# Computed change in volume per atom and distance to the site's neighbours for a set of iodine-doped crystals

The following table holds results for 6 iodine-doped crystals, namely their change in volume per atom and distance to the site's neighbours. These were computed with GFN1-xTB in tblite 0.8.0.

| crystal | crystal structure | defect | change in volume (%) | mean distance to neighbours (Å) |
|---|---|---|---|---|
| TaWMo2Se8 | Pmm2 | I-doped, cell of 24 atoms | 1.70 | 2.8599 |
| MoSe2 | P6_3/mmc | I-doped, cell of 24 atoms | 3.92 | 3.0602 |
| WSe2 | P6_3/mmc | I-doped, cell of 24 atoms | 2.63 | 2.8888 |
| WMoSe4 | Pmma | I-doped, cell of 24 atoms | 4.00 | 2.9517 |
| AgCl | rock salt | I-doped, cell of 32 atoms | 2.14 | 2.9357 |
| BeSe | zinc blende | I-doped, cell of 54 atoms | 2.59 | 2.4588 |

Looking at the distance to the site's neighbours column, I-doped MoSe2 comes out on top with 3.0602 Å and I-doped BeSe at the bottom with 2.4588 Å. As a general tendency, the change in volume per atom and the distance to the site's neighbours rise together: crystals whose change in volume per atom is larger usually have a larger distance to the site's neighbours. I-doped AgCl and I-doped WSe2 are one counterexample. The change in volume per atom of I-doped WSe2 (2.63 %) is larger than that of I-doped AgCl (2.14 %), but the distance to the site's neighbours of I-doped WSe2 (2.8888 Å) is smaller than that of I-doped AgCl (2.9357 Å). If only the 3 crystals that contain molybdenum are considered, the mean distance to the site's neighbours is 2.9573 Å. The remaining crystals give a mean of 2.7611 Å.